Below are 12 films with (11-20) faces with their band gap, mean nearest-neighbour distance and work function. All values were calculated with PBEsol using VASP 6.6.1.

```
crystal            crystal structure                     film  band gap (eV)  mean nearest-neighbour distance (Å)  work function (eV)
CsNdTe2(11-20)                  R-3m                    4.6 Å            0.0                                3.203               4.387
LuZrHf2(11-20)                 P-6m2                    9.7 Å            0.0                                3.035               3.143
Al5Ga2Cu7(11-20)                   –  10 Å, Ga at the surface            0.0                                2.478               4.326
AlCu(11-20)                     R-3m                    5.5 Å            0.0                                2.473               4.060
Al4GaSb2P3(11-20)                R3m                    6.1 Å            0.0                                2.440               5.088
ZnCuSe2(11-20)                   R3m                    3.9 Å            0.0                                2.303               5.758
NaCu4S4(11-20)                 P-3m1                    5.6 Å            0.0                                2.224               4.668
GePb2C(11-20)                    R3m                    4.9 Å            0.0                                2.214               4.135
TaNbN(11-20)                    P3m1                    6.2 Å            0.0                                2.075               3.691
NbVN2(11-20)                   P-6m2                    8.6 Å            0.0                                2.010               4.005
CrB2(11-20)                   P6/mmm                    4.4 Å            0.0                                1.867               5.632
WN2(11-20)                  P6_3/mmc                    7.3 Å            0.0                                1.578               3.962
```

The largest mean nearest-neighbour distance in the table belongs to CsNdTe2(11-20) (3.203 Å), the smallest to WN2(11-20) (1.578 Å). Here mean nearest-neighbour distance and work function vary without a clear connection.